Calculations with PET-OMat-S in UPET 0.3.1 give the distance to the site's neighbours and change in volume per atom for each of the 11 point defects in crystals that contain nickel in the table.

\begin{tabular}{lrrrr}
\hline
crystal & crystal structure & defect & mean distance to neighbours (Å) & change in volume (\%) \\
\hline
NiPdGe & P4/nmm & 12.5\% Fe & 2.83 & -1.00 \\
Al4CoNiRu2 & R-3m & Mn-doped, cell of 32 atoms & 2.53 & -0.43 \\
Al6CoNi & P-6m2 & 4.17\% Zn & 2.45 & -0.28 \\
FeNi4Pd2Pt & P4mm & Ir-doped, cell of 32 atoms & 2.64 & -0.25 \\
FeNi & P4/mmm & Cr-doped, cell of 32 atoms & 2.51 & 0.00 \\
FeCo3Ni3Pt & P4mm & 16.7\% Cu, −1.5\% biaxial strain in the (001) plane & 2.51 & 0.15 \\
NiS & NiAs type & 16.7\% P, −1.5\% biaxial strain in the (0001) plane & 2.25 & 0.40 \\
Co5NiS8 & F-43m & Cu-doped, cell of 56 atoms & 2.24 & 0.59 \\
Ni23B6 & Fm-3m & Pt-doped, cell of 29 atoms & 2.47 & 1.35 \\
Ga5Ni & I4/mcm & Pt-doped, cell of 24 atoms & 2.69 & 1.90 \\
Ni4As3Se5 & R3 & Pd-doped, cell of 24 atoms & 2.55 & 2.15 \\
\hline
\end{tabular}

Of the crystals in the table, NiPdGe with 12.5% Fe has the largest distance to the site's neighbours (2.83 Å) and Cu-doped Co5NiS8 has the smallest distance to the site's neighbours (2.24 Å). In this table, the distance to the site's neighbours and the change in volume per atom show no clear relation to each other. Compare Mn-doped Al4CoNiRu2 and Pd-doped Ni4As3Se5. With a distance to the site's neighbours of 2.53 Å and 2.55 Å, they are almost alike in this respect, yet the change in volume per atom is -0.43 % for Mn-doped Al4CoNiRu2 and 2.15 % for Pd-doped Ni4As3Se5.